For 7 crystals that contain molybdenum I computed the maximum zone-centre phonon frequency without LO shift, maximum atomic spin moment, minimum optical phonon frequency and volume per atom using PBE as implemented in the unnamed code. The values are collected below.

| crystal | structure | max. phonon at Γ, no LO shift (cm⁻¹) | max. spin moment of an atom (μB) | min. optical phonon at Γ (cm⁻¹) | volume per atom (Å³) |
|---|---|---|---|---|---|
| IrMoO4 | Cmmm | 661.6 | 0.6 | 116.6 | 11.18 |
| NiMo | P4/mmm | 273.0 | 0.2 | 73.9 | 13.41 |
| Cs2ZnMoF6 | Fm-3m | 558.2 | 1.1 | -66.5 | 23.95 |
| Ba2NiMoO6 | Fm-3m | 721.6 | 1.6 | 114.5 | 13.30 |
| Ba2CoMoO6 | Fm-3m | 693.9 | 2.5 | 113.6 | 13.34 |
| Ba2FeMoO6 | Fm-3m | 672.2 | 3.6 | 114.2 | 13.42 |
| Cs2NaMoF6 | Fm-3m | 480.9 | 1.7 | 67.9 | 18.22 |

The minimum optical phonon frequency ranges from -66.5 cm⁻¹ for Cs2ZnMoF6 to 116.6 cm⁻¹ for IrMoO4. As a rule, a larger volume per atom goes with a lower minimum optical phonon frequency in this table. An exception I find is Ba2FeMoO6, whose volume per atom (13.42 Å³) is larger than that of NiMo (13.41 Å³) while its minimum optical phonon frequency (114.2 cm⁻¹) is higher than that of NiMo (73.9 cm⁻¹). The 4 crystals that contain oxygen have a mean minimum optical phonon frequency of 114.7 cm⁻¹, the others one of 25.1 cm⁻¹. A negative value in this table of phonon frequencies stands for an imaginary frequency. I take that to mean the structure is not stable in this form. Calculations like these do not show whether all of these crystals can be made, and some of them exist only on paper.